# Table of Debye temperature, maximum zone-centre phonon frequency without LO shift, longitudinal speed of sound and shear modulus for crystals of space group Pmm2 that contain silver

We list 16 crystals of space group Pmm2 that contain silver in the table below. Each row shows the Debye temperature, maximum zone-centre phonon frequency without LO shift, longitudinal speed of sound and shear modulus of one crystal. These values were computed with PET-OMat-S in UPET.

| crystal | elastic Debye temperature (K) | max. phonon at Γ, no LO shift (cm⁻¹) | longitudinal speed of sound (km/s) | shear modulus (GPa) |
|---|---|---|---|---|
| AgIrWMo | 340.0 | 232.46 | 4.9 | 100.18 |
| TaAgIrMo | 255.8 | 222.54 | 4.4 | 54.86 |
| Fe3CoAg4Pt4 | 275.7 | 223.59 | 4.0 | 54.86 |
| Nb3AlAgMo3 | 321.9 | 316.36 | 5.3 | 52.39 |
| Co2NiAg | 326.4 | 256.77 | 4.8 | 48.12 |
| Ag2AuRu | 242.7 | 175.38 | 3.9 | 43.80 |
| ZnFeNiAg | 308.7 | 235.80 | 4.5 | 42.55 |
| NiCu2Ag | 302.0 | 238.19 | 4.5 | 42.02 |
| Cu4Ag3Pt | 252.7 | 207.48 | 4.0 | 37.28 |
| Cu4Ag3Rh | 259.6 | 212.75 | 4.2 | 34.72 |
| CoCuAgSn | 249.9 | 227.32 | 4.0 | 32.36 |
| NiCu4Ag3 | 254.1 | 215.51 | 4.2 | 31.40 |
| AlCu4Ag3 | 237.6 | 242.87 | 4.1 | 25.66 |
| Co3Ag3Sn2 | 209.0 | 189.79 | 3.5 | 23.38 |
| CuAg2Sn | 186.1 | 163.48 | 3.4 | 19.31 |
| InAg6Sn | 159.1 | 168.44 | 3.1 | 15.06 |

The longitudinal speed of sound ranges from 3.1 km/s for InAg6Sn to 5.3 km/s for Nb3AlAgMo3. Crystals with a higher longitudinal speed of sound mostly have a higher Debye temperature as well. NiCu4Ag3 and Fe3CoAg4Pt4 form an exception. NiCu4Ag3 has the higher longitudinal speed of sound of the two, with 4.2 km/s against 4.0 km/s. Its Debye temperature, however, is lower, with 254.1 K against 275.7 K. AlCu4Ag3 and Cu4Ag3Pt form another exception. AlCu4Ag3 has the higher longitudinal speed of sound, at 4.1 km/s against 4.0 km/s. Yet its Debye temperature is lower, at 237.6 K against 252.7 K.